Minimum direct gap, mean nearest-neighbour distance and ionisation energy of films that contain arsenic

For 9 films that contain arsenic I calculated the minimum direct gap, mean nearest-neighbour distance and ionisation energy with PBEsol, using VASP. The results are in the table below.

\begin{tabular}{lrrrrr}
\hline
crystal & crystal structure & film & minimum direct gap (eV) & mean nearest-neighbour distance (Å) & ionisation energy (eV) \\
\hline
Al3AsPN(010) & Imm2 & 7.4 Å & 0.663 & 2.121 & 4.735 \\
Al2B2SbAs3(010) & Cm & 7.4 Å & 0.828 & 2.188 & 4.873 \\
Ga2AsP(010) & Cm & 11.7 Å & 1.545 & 2.356 & 5.189 \\
AlAs(110) & – & 8 Å, As at the surface & 1.544 & 2.438 & 5.398 \\
Ga3SbAs2(11-20) & P3m1 & 4.1 Å & 1.501 & 2.440 & 5.092 \\
Ga2SbAs(110) & – & 9 Å, As at the surface & 0.668 & 2.524 & 4.731 \\
Cd2AsCl(11-20) & P3m1 & 6.7 Å & 0.987 & 2.552 & 5.314 \\
Al3Ga2Sb4As(11-20) & R3m & 8.6 Å & 1.055 & 2.589 & 4.829 \\
In5As4P(11-20) & R3m & 8.6 Å & 0.918 & 2.593 & 4.977 \\
\hline
\end{tabular}

- Of all entries, Ga2AsP(010) has the largest minimum direct gap, at 1.545 eV, and Al3AsPN(010) has the smallest, at 0.663 eV.
- I see a general tendency for a higher ionisation energy to go with a larger minimum direct gap.
- One exception is Cd2AsCl(11-20): its ionisation energy is higher than that of Ga3SbAs2(11-20) (5.314 eV against 5.092 eV), yet its minimum direct gap is smaller (0.987 eV against 1.501 eV).